The table below holds the minimum direct gap and ionisation energy for 12 sheets that contain cadmium. All values are computed with r2SCAN+D3(BJ) in GPAW.

```
crystal,form,minimum direct gap (eV),ionisation energy (eV)
MgCdH4O4,2 layers,3.21,4.31
ZnCdH4O4,single layer,2.87,4.33
CdH2O2,2 layers,2.63,4.57
CdI2,4 layers,2.94,6.61
Cd2I3Cl,3 layers,2.48,6.63
CdGeBr6,single layer,1.87,7.28
ZnCdBr2Cl2,2 layers,4.09,7.55
CdBr2,"parallel, Br over a deeper Br",3.74,7.57
Zn3CdCl8,2 layers,4.91,8.16
CdCl2,2 layers,4.47,8.33
MgCd2Cl6,single layer,4.94,8.35
CaCdCl4,single layer,4.90,8.42
```

In this table MgCd2Cl6 reaches the largest minimum direct gap, 4.94 eV, while CdGeBr6 has the smallest minimum direct gap, 1.87 eV. Most crystals with a larger minimum direct gap also come out with a higher ionisation energy. MgCdH4O4 has a larger minimum direct gap than CdGeBr6 (3.21 eV against 1.87 eV), yet its ionisation energy is lower (4.31 eV against 7.28 eV). Of the crystals in the table, 6 contain chlorine. Their mean minimum direct gap is 4.30 eV, while the others average 2.88 eV.